## Crystals of space group Pmmm compared by formation energy, mean nearest-neighbour distance, density and density of states near the Fermi level

Here we look at 13 crystals of space group Pmmm. For each one, the table gives the formation energy, mean nearest-neighbour distance, density and density of states near the Fermi level, calculated with PBE using VASP.

```
crystal,formation energy (eV/atom),mean nearest-neighbour distance (Å),density (g/cm³),DOS within 0.2 eV of the Fermi level (states/eV per atom)
Cd3CS,0.47,2.3770,6.04,0.06
SrMnSO,-1.47,2.3146,4.06,0.32
Ga2Ni3Ag3,-0.03,2.6394,9.27,0.44
HfTaNb2Si4,-0.34,2.6180,8.39,0.45
Ta2AlCu,-0.07,2.7843,11.74,0.52
Hf2TaVSi4,-0.31,2.6016,9.10,0.53
Hf2NbMoSi4,-0.28,2.6098,8.34,0.64
Ta3NbP4,-0.48,2.5124,9.70,0.65
SrNiSO,-1.18,2.2570,4.42,0.75
Ta2CuAu,0.05,2.7888,15.69,0.78
HfTi2V2Si3,-0.38,2.5968,6.39,0.78
TaRu2W,-0.05,2.7477,15.17,1.10
Pd5Pt,-0.01,2.7839,13.13,2.09
```

Crystals with a larger mean nearest-neighbour distance mostly have a higher density as well. Here is one case that does not fit: the mean nearest-neighbour distance is 2.6180 Å for HfTaNb2Si4 and 2.5124 Å for Ta3NbP4, while the density is 8.39 g/cm³ for HfTaNb2Si4 and 9.70 g/cm³ for Ta3NbP4, so HfTaNb2Si4 has the lower density of the two. We find the same kind of exception for Ta2AlCu and TaRu2W. With 2.7843 Å, Ta2AlCu has the larger mean nearest-neighbour distance, while TaRu2W has 2.7477 Å. The density of Ta2AlCu, however, is lower: 11.74 g/cm³ against 15.17 g/cm³ for TaRu2W. Of all the crystals in the table, Ta2CuAu has the largest mean nearest-neighbour distance, 2.7888 Å, and SrNiSO has the smallest, 2.2570 Å.